### Surface energy and mean nearest-neighbour distance of films with (001) faces that contain nitrogen

Here you find 18 films with (001) faces that contain nitrogen, each with its surface energy and mean nearest-neighbour distance. These numbers come from PET-OMat-S calculations run in UPET.

```
crystal        crystal structure    film  surface energy (J/m²)  mean nearest-neighbour distance (Å)
LaNiBN(001)               P4/nmm  14.9 Å                    0.7                               1.9028
Ti2CN(001)                  Pmmn   6.0 Å                    3.6                               2.0053
Ti2N(001)                 rutile   7.6 Å                    2.6                               2.0068
Sc3Ga2N5(001)               C2/m   9.8 Å                    1.7                               2.0364
ScAlN2(001)             I4_1/amd   8.4 Å                    1.4                               2.0557
Ta4N5(001)                  I4/m   6.4 Å                    1.1                               2.0724
Sc2AlN3(001)                Cmcm   6.5 Å                    1.0                               2.0793
Nb4N5(001)                  I4/m   6.4 Å                    1.0                               2.0825
TiN(001)               rock salt  12.6 Å                    1.1                               2.0832
Ti2NbN3(001)                Immm  13.6 Å                    2.4                               2.0994
HfVN2(001)                  Pmmn  10.2 Å                    1.7                               2.1224
TaNb2CN2(001)               Immm  18.7 Å                    1.4                               2.1641
Hf2NbN3(001)                Immm   9.5 Å                    2.3                               2.1677
Nb3CN2(001)                 Immm   4.7 Å                    1.7                               2.1716
Sc4InN5(001)                I4/m   4.5 Å                    1.0                               2.1745
ScN(001)               rock salt   8.9 Å                    1.2                               2.1900
TbN(001)               rock salt   4.9 Å                    0.9                               2.2493
Zr2HfN3(001)              I4/mmm  20.4 Å                    1.3                               2.2548
```

In this table, the mean nearest-neighbour distance and the surface energy show no clear relation. Hf2NbN3(001) and Sc4InN5(001) have nearly the same mean nearest-neighbour distance (2.1677 Å and 2.1745 Å), but clearly different values of the surface energy: 2.3 J/m² and 1.0 J/m². The mean nearest-neighbour distance is largest for Zr2HfN3(001) (2.2548 Å) and smallest for LaNiBN(001) (1.9028 Å).